## Fermi velocity, degree of spin polarisation near the Fermi level, maximum atomic spin moment and density of states near the Fermi level for a set of elemental crystals

The table below lists the Fermi velocity, degree of spin polarisation near the Fermi level, maximum atomic spin moment and density of states near the Fermi level of 6 elemental crystals. All values were calculated with WC in Elk. Before these calculations, the structures were relaxed with a different method, PBE.

```
crystal  structure  mean Fermi velocity (×10⁵ m/s)  degree of spin polarisation (%)  max. spin moment of an atom (μB)  DOS within 0.2 eV of the Fermi level (states/eV per atom)
Ir             bcc                           3.776                             14.6                             0.477                                                      1.809
Ni             bcc                           2.623                             66.8                             0.593                                                      1.699
Ni             fcc                           2.806                             78.8                             0.682                                                      1.692
Mn             bcc                           2.601                             51.8                             0.824                                                      2.089
Co             fcc                           3.699                             73.6                             1.708                                                      1.191
Fe             bcc                           3.993                             46.1                             2.179                                                      0.978
```

Crystals with a higher density of states near the Fermi level mostly have a lower Fermi velocity, though this is a tendency and not a strict rule. Compare Ir with Ni (fcc). Although Ir has the higher density of states near the Fermi level (1.809 states/eV per atom versus 1.692 states/eV per atom), its Fermi velocity of 3.776 ×10⁵ m/s is higher than the 2.806 ×10⁵ m/s of Ni (fcc). Looking at the Fermi velocity column, the largest value is 3.993 ×10⁵ m/s for Fe and the smallest is 2.601 ×10⁵ m/s for Mn.